Crystals of space group P2: band gaps

The table lists the band gaps of 9 crystals of space group P2, calculated with G0W0@PBEsol in VASP. A relaxation with PBEsol provides the crystal structures used here. The mean atomic mass is not a result of the calculations but follows from the formula.

| crystal | band gap (eV) | mean atomic mass (u) |
|---|---|---|
| InCuW2O8 | 1.168 | 56.2 |
| NaInW2O8 | 4.557 | 52.8 |
| YScTa2O8 | 6.039 | 52.0 |
| AlCuW2O8 | 1.202 | 48.9 |
| Zr3HfO8 | 6.095 | 48.3 |
| YScTaNbO8 | 5.476 | 44.6 |
| Sc2TaNbO8 | 5.535 | 41.0 |
| Ge3SnO8 | 3.387 | 38.7 |
| HfTi3O8 | 4.466 | 37.5 |

Zr3HfO8 has the largest band gap in the table, 6.095 eV, and InCuW2O8 the smallest, 1.168 eV. The table reveals no clear link between the mean atomic mass and the band gap. Crystals that contain tungsten (3 of them) reach a mean band gap of 2.309 eV, against 5.166 eV for the rest. AlCuW2O8 and Zr3HfO8 have nearly the same mean atomic mass (48.9 u and 48.3 u) but clearly different band gaps (1.202 eV and 6.095 eV).